For each of 10 films that contain sulfur, the table records the electron affinity, band gap and ionisation energy as calculated with r2SCAN in GPAW 26.7.0. The calculations start from structures relaxed beforehand with PBE.

```
crystal          crystal structure                     film  electron affinity (eV)  band gap (eV)  ionisation energy (eV)
HfTiS4(010)                     Pc                    6.2 Å                     5.4          1.524                     6.9
BeS(110)               zinc blende                   12.1 Å                     3.6          3.210                     6.8
GaInS3(010)                     Cm                    7.7 Å                     4.3          2.313                     6.6
ZnS(10-10)                wurtzite                   13.3 Å                     3.6          2.684                     6.3
Mg3TeSeS(11-20)               P3m1                    8.6 Å                     3.1          2.878                     6.0
HgS(10-10)                wurtzite                    3.7 Å                     4.5          1.183                     5.7
PdPtS2(100)                      –    9 Å, S at the surface                     5.2          0.376                     5.6
CuInS2(110)                  I-42d                    9.9 Å                     4.4          0.791                     5.2
CaMgS2(001)                      –  10 Å, Ca at the surface                     1.7          3.099                     4.8
Pb6SeS5(100)                  C2/m                   12.8 Å                     3.3          1.386                     4.7
```

No crystal in the table exceeds the band gap of BeS(110), which is 3.210 eV, and none falls below that of PdPtS2(100), which is 0.376 eV. There is a general tendency for the electron affinity to be smaller in crystals with a larger band gap. One exception is HfTiS4(010): its band gap of 1.524 eV is larger than the 0.791 eV of CuInS2(110), but its electron affinity, 5.4 eV, is larger than that of CuInS2(110), 4.4 eV. Another exception concerns BeS(110) and Mg3TeSeS(11-20). Of the two, BeS(110) has the larger band gap, 3.210 eV as opposed to 2.878 eV, whereas its electron affinity is larger: 3.6 eV for BeS(110) and 3.1 eV for Mg3TeSeS(11-20).